In this section we turn to 8 crystals that contain zinc, whose densities of states near the Fermi level were calculated with LDA using FLEUR and are set out in the table below. The crystal structures used here had been relaxed beforehand with r2SCAN. The column of mean atomic masses is derived from the formulae and does not depend on the calculations.

| crystal | structure | DOS within 0.2 eV of the Fermi level (states/eV per atom) | mean atomic mass (u) |
|---|---|---|---|
| SrZn3Ga | I4mm | 0.45 | 70.70 |
| ZnPtTeSe | P4/mmm | 0.35 | 116.76 |
| Zn3Pt3Sn2 | Pmm2 | 0.31 | 127.35 |
| SrZn2N2 | P2/m | 0.20 | 49.28 |
| Zn2Sn2TeSe3 | P4/mmm | 0.24 | 91.59 |
| ZnPbSeS | P4/mmm | 0.23 | 95.90 |
| BaZn3Ga | I4mm | 0.62 | 80.64 |
| ZnNiCu2 | P4/mmm | 0.28 | 62.79 |

The densities of states near the Fermi level range from 0.20 states/eV per atom for SrZn2N2 up to 0.62 states/eV per atom for BaZn3Ga. No clear connection between the mean atomic mass and the density of states near the Fermi level can be made out in this table.